This data set lists the maximum shift of a host atom and outward shift of the neighbours of 10 point defects in crystals that contain arsenic, all calculated with PBEsol in VASP.

\begin{tabular}{lrrrr}
\hline
crystal & crystal structure & defect & max. shift of a host atom (Å) & mean outward shift of neighbours (Å) \\
\hline
GaInAsN & P3m1 & N vacancy, cell of 35 atoms & 2.1 & -0.21 \\
AlInSbAs & R3m & In vacancy (next to 1 As and 3 Sb), cell of 31 atoms & 0.5 & -0.49 \\
CdSnAs2 & I-42d & Cd-on-As antisite, cell of 32 atoms & 0.4 & 0.17 \\
AlGa2Sb2As & Imm2 & Sb-on-Al antisite, cell of 30 atoms & 0.4 & 0.24 \\
Al3AsP2 & P3m1 & Al-on-P antisite (site 2 of 2), cell of 24 atoms & 0.2 & 0.16 \\
GaInAs2 & R3m & In-on-As antisite (next to 1 Ga and 3 In), cell of 28 atoms & 0.2 & 0.10 \\
Al3Ga2As5 & R3m & As-on-Ga antisite (site 2 of 2), cell of 30 atoms & 0.2 & 0.13 \\
AlGa5Sb5As & Pmm2 & Ga-on-Sb antisite (site 5 of 5), cell of 24 atoms & 0.1 & -0.13 \\
TaNb5AsP5 & Cm & As-on-Nb antisite (site 5 of 5), cell of 36 atoms & 0.1 & 0.05 \\
In3AsP2 & I-4m2 & As-on-In antisite (next to 4 P), cell of 30 atoms & 0.0 & -0.03 \\
\hline
\end{tabular}

Of all crystals in the table, the N vacancy in GaInAsN has the largest maximum shift of a host atom (2.1 Å) and the As-on-In antisite in In3AsP2 the smallest (0.0 Å). In this table, the outward shift of the neighbours and the maximum shift of a host atom show no clear relation to each other.